**Calculated lattice parameter a, elastic constant C44 and elastic constant C13 of crystals of space group I-42m that contain sulfur**

Calculations with PET-MAD-S 1.6 in UPET gave the lattice parameter a, elastic constant C44 and elastic constant C13 shown here. The set covers 18 crystals of space group I-42m that contain sulfur.

| crystal | a (Å) | C44 (GPa) | C13 (GPa) |
|---|---|---|---|
| TiZnCu2S4 | 5.3399 | 27.8 | 72 |
| Be2AlCuS4 | 5.0615 | 64.9 | 70 |
| ZnCu2GeS4 | 5.2747 | 46.6 | 62 |
| Cu2HgSiS4 | 5.4665 | 37.4 | 62 |
| GaCd2CuS4 | 5.5677 | 30.4 | 61 |
| Cu2ZnSnS4 | 5.4017 | 41.5 | 61 |
| Cu2AgSbS4 | 5.5902 | 29.6 | 59 |
| Cu2HgSbS4 | 5.6006 | 0.0 | 59 |
| Cu2HgPbS4 | 5.6012 | 28.7 | 57 |
| Mg2ZnCdS4 | 5.6631 | 32.9 | 55 |
| BeAg2PbS4 | 5.3716 | 26.0 | 49 |
| BeAg2SnS4 | 5.2445 | 27.9 | 48 |
| NaCu2SbS4 | 5.8083 | 18.5 | 48 |
| LiMg2GaS4 | 5.6411 | 31.7 | 45 |
| KMg2GaS4 | 6.4710 | 22.1 | 37 |
| TiAg4S4 | 6.0133 | 7.2 | 33 |
| Na2SrSiS4 | 7.1083 | 14.0 | 21 |
| Na2SrPbS4 | 7.3535 | 8.2 | 19 |

In most cases, where the lattice parameter a is larger, the elastic constant C13 is lower. The trend fails for GaCd2CuS4 against BeAg2SnS4. Lattice parameter a: 5.5677 Å and 5.2445 Å. Elastic constant C13: 61 GPa and 48 GPa. The elastic constant C13 of GaCd2CuS4 is higher despite the larger lattice parameter a. Split the table by whether the crystals contain sodium. The 3 that do have a mean lattice parameter a of 6.7567 Å. The others have 5.5539 Å. Top of the range in lattice parameter a: Na2SrPbS4, 7.3535 Å. Bottom: Be2AlCuS4, 5.0615 Å. The lattice parameter a hardly separates TiZnCu2S4 (5.3399 Å) from BeAg2PbS4 (5.3716 Å). The elastic constant C13 does, at 72 GPa and 49 GPa.